### Table of change in volume per atom, substitution energy and distance to the site's neighbours for point defects in crystals that contain oxygen

This table covers 13 point defects in crystals that contain oxygen. Its columns hold the change in volume per atom, substitution energy and distance to the site's neighbours, which we obtain from MACE-MPA-0 calculations in MACE.

| crystal | crystal structure | defect | change in volume (%) | substitution energy (eV) | mean distance to neighbours (Å) |
|---|---|---|---|---|---|
| Mg3Zn2CdO6 | P3m1 | Bi-doped, cell of 36 atoms | 4.489 | 4.76 | 2.33 |
| ZrHfTi2O8 | Cmm2 | Bi-doped, cell of 48 atoms | 2.577 | 7.72 | 2.26 |
| ZrO2 | P4_2/nmc | Cd-doped, cell of 48 atoms | 2.196 | 8.90 | 2.26 |
| BaIn2O4 | P2_1/m | Pb-doped, cell of 28 atoms | 2.020 | 1.79 | 2.36 |
| Ga4InCu3O8 | Pmm2 | Zn-doped, cell of 32 atoms | 0.596 | 1.24 | 2.11 |
| Al2O3 | R-3 | N-doped, cell of 40 atoms | 0.544 | 5.15 | 1.90 |
| La2O3 | P-3m1 | Cd-doped, cell of 45 atoms | 0.522 | 6.15 | 2.70 |
| SrTiO3 | cubic perovskite | H-doped, cell of 40 atoms | 0.267 | 3.90 | 2.04 |
| GaInO3 | C2/m | Ge-doped, cell of 30 atoms | 0.229 | 0.90 | 1.81 |
| KNbO3 | P4mm | Ba-doped, cell of 40 atoms | -0.110 | -2.53 | 2.88 |
| LuTaO4 | P2/c | Ti-doped, cell of 24 atoms | -0.765 | 1.42 | 2.02 |
| Y2Si2O7 | C2/m | In-doped, cell of 44 atoms | -1.005 | 5.50 | 2.22 |
| LaNbO4 | I4_1/a | Zr-doped, cell of 24 atoms | -7.612 | 1.67 | 2.28 |

The distance to the site's neighbours does not follow the change in volume per atom in any clear way across these crystals. Ba-doped KNbO3 has the largest distance to the site's neighbours in the table, 2.88 Å, and Ge-doped GaInO3 has the smallest distance to the site's neighbours, 1.81 Å.

All defects here carry no charge. We compute their energies for atoms exchanged with the pure elements.